Calculated effective electron mass and band gap of crystals that contain oxygen

The effective electron mass and band gap of 8 crystals that contain oxygen were calculated with PBE in PySCF, and the results are collected in the following table. Before these calculations, the structures were relaxed with PBEsol, a different method. Only the mean atomic mass does not stem from the calculations, since the formula already determines it.

| crystal | electron mass (mₑ) | band gap (eV) | mean atomic mass (u) |
|---|---|---|---|
| Zr2SiGeO8 (Pm) | 0.5 | 2.29 | 34.26 |
| ZrGeO4 (Cmmm) | 0.4 | 1.31 | 37.98 |
| YInH6O6 (P-6) | 0.4 | 3.11 | 21.84 |
| ZrGeO4 (P4/nbm) | 1.0 | 3.54 | 37.98 |
| ZnCdSn2O6 (R3) | 0.2 | 1.21 | 51.12 |
| Ti2GeSnO8 (Immm) | 0.6 | 1.47 | 34.59 |
| SiGeSn2O8 (Cmmm) | 0.2 | 1.28 | 38.84 |
| LuScAl2O6 (Fm-3m) | 0.6 | 1.77 | 36.99 |

The band gap and the effective electron mass tend to rise together: where the band gap is larger, the effective electron mass is usually larger too. YInH6O6 and Ti2GeSnO8 go against this tendency. YInH6O6 has the larger band gap (3.11 eV against 1.47 eV), yet its effective electron mass is smaller: 0.4 mₑ against 0.6 mₑ. If we split the table, the 3 crystals that contain tin come to a mean effective electron mass of 0.3 mₑ, and the remaining ones to 0.6 mₑ.